### Band gaps of crystals that contain phosphorus

This table gives calculated values of the band gaps for 9 crystals that contain phosphorus. The calculations used HSE06 as implemented in VASP 6.6.1. The geometries come from an earlier relaxation with r2SCAN. The mean atomic mass in the table is not a result of the calculations but follows directly from the chemical formula.

```
crystal,structure,band gap (eV),mean atomic mass (u)
AlSiP,P3m1,1.67,28.7
BP,R-3m,1.51,20.9
Al6SbAs2P3,Cm,1.43,43.9
Al3AsPN,Imm2,1.21,33.5
Al4Sb2AsP,Cm,1.15,57.2
Al4SbAsP2,R3m,0.98,45.8
AlGa2SbP2,P3m1,0.73,58.4
LiYCu2P2,P-3m1,0.00,47.5
Sr2ZrHfP4,Cmmm,0.00,71.1
```

Of the crystals listed, 6 contain aluminium. Their mean band gap is 1.19 eV, while that of the others is 0.50 eV. On the whole, the crystals whose band gap is larger are those whose mean atomic mass is lower. The trend does not hold everywhere. Compared with LiYCu2P2, AlGa2SbP2 has a larger band gap (0.73 eV against 0.00 eV), but its mean atomic mass is higher (58.4 u against 47.5 u).